Below are 7 sheets that contain tellurium. Their interlayer binding energy, electron affinity and ionisation energy come from rev-vdW-DF2 calculations carried out in Quantum ESPRESSO 7.5.

| crystal | form | binding energy of the two layers (J/m²) | electron affinity (eV) | ionisation energy (eV) |
|---|---|---|---|---|
| GeBi2Te4 | parallel, Te over Te | 0.19 | 4.4 | 5.27 |
| PbBi2Te4 | parallel, Te over a deeper Te | 0.33 | 4.6 | 5.20 |
| MoTe2 | turned 180°, Te over a hollow | 0.29 | 4.0 | 5.12 |
| SnSb2Te4 | turned 180°, Te over Te | 0.18 | 4.4 | 5.00 |
| PbSb2Te4 | parallel, Te over Sb | 0.30 | 4.5 | 5.00 |
| SnBiSbTe4 | turned 180°, Te over Sb | 0.31 | 4.5 | 4.99 |
| WTe2 | parallel, Te over Te | 0.21 | 3.8 | 4.91 |

- The highest interlayer binding energy belongs to PbBi2Te4, at 0.33 J/m². The lowest belongs to SnSb2Te4, at 0.18 J/m².
- Comparing any two crystals, the one with the larger electron affinity usually has the higher interlayer binding energy too.
- For SnSb2Te4 and WTe2, the electron affinity is 4.4 eV and 3.8 eV, and the interlayer binding energy is 0.18 J/m² and 0.21 J/m². Here the crystal with the larger electron affinity has the lower interlayer binding energy, against the tendency.